Listed here are the elastic constant C33, Young's modulus and mean nearest-neighbour distance of 10 crystals that contain silver. Each value was computed with SevenNet-l3i5 in SevenNet.

| crystal | structure | C33 (GPa) | Young's modulus (GPa) | mean nearest-neighbour distance (Å) |
|---|---|---|---|---|
| TaNbAg2O6 | R-3 | 238 | 161 | 2.099 |
| Sr2AgO4 | I4/mmm | 216 | 114 | 2.152 |
| AgBiO2 | R-3m | 168 | 49 | 2.170 |
| Al3NiAg | P3m1 | 157 | 103 | 2.502 |
| AlNiAg | R3m | 202 | 75 | 2.506 |
| AlAgPtIr | P4mm | 195 | 119 | 2.671 |
| YAgSe2 | P3m1 | 51 | 25 | 2.740 |
| Ag2Pd7 | P-31m | 239 | 124 | 2.787 |
| Ag2Au7 | P-31m | 136 | 41 | 2.919 |
| Sr2Cd5Ag5 | P-6m2 | 85 | 39 | 2.985 |

TaNbAg2O6 has the highest Young's modulus in the table, 161 GPa. YAgSe2 has the lowest Young's modulus, 25 GPa. In general, the higher the Young's modulus, the higher the elastic constant C33. This does not hold for TaNbAg2O6 and Ag2Pd7. TaNbAg2O6 has the higher Young's modulus of the two, 161 GPa against 124 GPa. Its elastic constant C33 of 238 GPa is lower than the 239 GPa of Ag2Pd7.